13 films that contain magnesium with their surface energy and mean nearest-neighbour distance, calculated with PET-MAD-S 1.6 in UPET.

```
crystal,crystal structure,film,surface energy (J/m²),mean nearest-neighbour distance (Å)
Mg2AsCl(11-20),R3m,6.5 Å,0.4,2.532
Mg2Cd2TeSe3(11-20),P3m1,6.6 Å,0.4,2.582
MgZnSe2(11-20),P3m1,4.1 Å,0.4,2.410
MgCd3Se2S2(010),Cm,8.4 Å,0.4,2.485
MgSe(10-10),wurtzite,11.0 Å,0.5,2.519
Mg2PCl(11-20),P3m1,4.0 Å,0.5,2.448
Li4MgHg2Ge(11-20),R3m,11.4 Å,0.6,2.720
MgAg(110),CsCl type,11.6 Å,1.0,2.822
Li2Mg4CoAu(11-20),R-3m,9.0 Å,1.0,2.665
MgAlGaO4(11-20),R3m,7.9 Å,1.1,1.889
MgAgN(010),Pnma,5.4 Å,1.2,2.158
Mg3Ru2(001),P4_132,5.2 Å,1.6,2.608
MgZn2CdO4(010),Amm2,12.0 Å,2.7,1.936
```

In this table, mean nearest-neighbour distance does not follow surface energy in any clear way. 4 crystals contain selenium. Their mean surface energy is 0.4 J/m², that of the others 1.1 J/m².